Crystals of space group Ama2 that contain tellurium: volume per atom, band gap and formation energy

This section reports calculated values of the volume per atom, band gap and formation energy for 8 crystals of space group Ama2 that contain tellurium. All calculations were carried out in VASP at the r2SCAN level.

```
crystal,volume per atom (Å³),band gap (eV),formation energy (eV/atom)
CuAgHgGeTe4,30.62,0.000,-0.0841
Cu2HgSiTe4,28.12,0.296,-0.1220
Ag2HgGeTe3Se,30.83,0.000,-0.1457
In2CdTe4,36.49,0.720,-0.4928
Cu2HgSnTe4,30.26,0.000,-0.1785
AlCuTe2,27.45,0.273,-0.3904
Cu2HgGeTe4,28.97,0.000,-0.0953
MgAg2SnTe4,33.61,0.313,-0.3837
```

The data suggest an inverse link between band gap and formation energy, in the sense that a lower formation energy is mostly found together with a larger band gap. Against this tendency, Cu2HgSiTe4 has a larger band gap than Cu2HgSnTe4 (0.296 eV and 0.000 eV) but a higher formation energy (-0.1220 eV/atom and -0.1785 eV/atom). The 5 crystals that contain mercury have a mean band gap of 0.059 eV, compared with 0.435 eV for the remaining ones.